# A table of maximum atomic spin moment, density of states near the Fermi level and mean nearest-neighbour distance for films with (100) faces

The table below lists the maximum atomic spin moment, density of states near the Fermi level and mean nearest-neighbour distance of 6 films with (100) faces, and every value in it was calculated with PBE in Quantum ESPRESSO 7.5.

| crystal | crystal structure | film | max. spin moment of an atom (μB) | DOS within 0.2 eV of the Fermi level (states/eV per atom) | mean nearest-neighbour distance (Å) |
|---|---|---|---|---|---|
| MnMo(100) | Cmmm | 10.9 Å | 3.510 | 0.90 | 2.545 |
| LaCoSi(100) | P4/nmm | 8.1 Å | 0.000 | 0.59 | 2.464 |
| CoNi3Pt2(100) | – | 13 Å, Pt at the surface | 2.047 | 1.39 | 2.536 |
| FeCoB2(100) | Pmn2_1 | 4.5 Å | 1.863 | 0.63 | 1.939 |
| VO2(100) | – | 9 Å, O at the surface | 1.008 | 0.41 | 1.840 |
| Fe5Ni(100) | Cmmm | 6.0 Å | 2.837 | 1.03 | 2.447 |

The density of states near the Fermi level and the maximum atomic spin moment generally go up together here: where the density of states near the Fermi level is higher, the maximum atomic spin moment is usually larger too. We should not expect the rule to hold for every pair. For CoNi3Pt2(100) and MnMo(100), the density of states near the Fermi level values are 1.39 states/eV per atom and 0.90 states/eV per atom, so CoNi3Pt2(100) has the higher one, but the maximum atomic spin moment values are 2.047 μB and 3.510 μB, and the maximum atomic spin moment of CoNi3Pt2(100) is smaller. Reading down the column, we find that the density of states near the Fermi level is highest for CoNi3Pt2(100), at 1.39 states/eV per atom, and lowest for VO2(100), at 0.41 states/eV per atom.